A table of volume per atom, density and density of states near the Fermi level for elemental crystals

Here we look at 15 elemental crystals. For each one, the volume per atom, density and density of states near the Fermi level were calculated with MS2, using VASP 6.6.1.

\begin{tabular}{lrrrr}
\hline
crystal & structure & volume per atom (Å³) & density (g/cm³) & DOS within 0.2 eV of the Fermi level (states/eV per atom) \\
\hline
Sn & P6\_3/mmc & 34.775 & 5.7 & 0.04 \\
Sc & bcc & 25.204 & 3.0 & 2.32 \\
La & fcc & 35.287 & 6.5 & 1.77 \\
Zr & fcc & 22.934 & 6.6 & 1.44 \\
Pt & hcp & 14.987 & 21.6 & 1.58 \\
Pt & fcc & 14.886 & 21.8 & 1.71 \\
Cu & I4/mmm & 11.171 & 9.4 & 0.30 \\
Bi & bcc & 29.782 & 11.7 & 0.63 \\
Ir & fcc & 13.955 & 22.9 & 0.87 \\
V & bcc & 13.143 & 6.4 & 1.76 \\
Au & fcc & 16.880 & 19.4 & 0.28 \\
As & bcc & 17.848 & 7.0 & 0.50 \\
Hf & hcp & 21.567 & 13.7 & 0.74 \\
Pd & hcp & 14.661 & 12.1 & 1.99 \\
In & Cmcm & 25.450 & 7.5 & 0.46 \\
\hline
\end{tabular}

There is no clear link between the volume per atom and the density of states near the Fermi level among these crystals. The density of states near the Fermi level ranges from 0.04 states/eV per atom for Sn up to 2.32 states/eV per atom for Sc. Compare Sc with In. Their volume per atom is almost identical, at 25.204 Å³ and 25.450 Å³, yet the density of states near the Fermi level is 2.32 states/eV per atom for Sc and 0.46 states/eV per atom for In.